## Calculated mean nearest-neighbour distance, effective hole mass and effective electron mass for crystals that contain magnesium

The table below gives the mean nearest-neighbour distance, effective hole mass and effective electron mass of 14 crystals that contain magnesium, calculated with r2SCAN+rVV10 in VASP.

```
crystal,mean nearest-neighbour distance (Å),hole mass (mₑ),electron mass (mₑ)
MgZn8CdSe10 (Pm),2.45,0.3,0.13
MgPbSe2 (Cm),2.66,0.2,0.16
MgZn2CdSeS3 (Cm),2.39,0.5,0.19
Mg2ZnCdSeS3 (Cm),2.41,0.5,0.22
Mg4Te3S (Cm),2.62,0.5,0.29
MgPbTeSe (P3m1),2.71,0.5,0.38
MgCdSn2O4 (P4mm),2.13,0.6,0.40
MgO (P4/mmm),1.98,2.5,0.40
MgGe4SnO6 (Pmm2),1.97,0.8,0.42
MgPbO2 (P4/nmm),2.15,1.0,0.44
MgGe5O6 (Pmm2),1.96,0.9,0.44
MgH2O2 (P-3m1),1.19,1.3,0.45
MgSnO2 (P4mm),2.03,1.6,0.49
MgPbS2 (R3m),2.53,0.7,0.55
```

A larger effective hole mass usually goes with a smaller mean nearest-neighbour distance in this table. This is a tendency, and it has exceptions. A counterexample is MgSnO2, which has a larger effective hole mass than MgGe5O6 (1.6 mₑ against 0.9 mₑ) and still a mean nearest-neighbour distance that is larger (2.03 Å against 1.96 Å). Look also at MgPbS2 and MgZn2CdSeS3. The effective hole mass is larger for MgPbS2, with 0.7 mₑ against 0.5 mₑ for MgZn2CdSeS3. The mean nearest-neighbour distance of MgPbS2, however, is larger: 2.53 Å for MgPbS2 against 2.39 Å for MgZn2CdSeS3.